Results for crystals of space group Fm-3m (density of states near the Fermi level and maximum zone-centre phonon frequency without LO shift)

I calculated the density of states near the Fermi level and maximum zone-centre phonon frequency without LO shift of 16 crystals of space group Fm-3m with r2SCAN, using VASP 6.6.1, and the values are collected in the table below.

| crystal | DOS within 0.2 eV of the Fermi level (states/eV per atom) | max. phonon at Γ, no LO shift (cm⁻¹) |
|---|---|---|
| LaSc3 | 1.347 | 187.44 |
| Fe3Pb | 1.016 | 221.73 |
| AlFe3 | 0.953 | 354.93 |
| GaFe3 | 0.950 | 287.97 |
| AlMo3 | 0.803 | 330.61 |
| Mo3Si | 0.664 | 300.40 |
| NbFe3 | 0.654 | 264.56 |
| Ca6SiBiN2 | 0.491 | 420.80 |
| Ca6PbBiN2 | 0.442 | 396.31 |
| NbW3 | 0.391 | 248.32 |
| Ba2TaRuO6 | 0.337 | 790.32 |
| Li3Ge | 0.325 | 394.34 |
| Li3Pb | 0.314 | 337.75 |
| CdAu3 | 0.265 | 126.60 |
| Ba2TiNbO6 | 0.227 | 708.83 |
| Au3Sn | 0.199 | 96.33 |

Ba2TaRuO6 comes out on top in maximum zone-centre phonon frequency without LO shift at 790.32 cm⁻¹, while Au3Sn sits at the bottom with 96.33 cm⁻¹. There is no pattern I can make out linking maximum zone-centre phonon frequency without LO shift to density of states near the Fermi level for these crystals.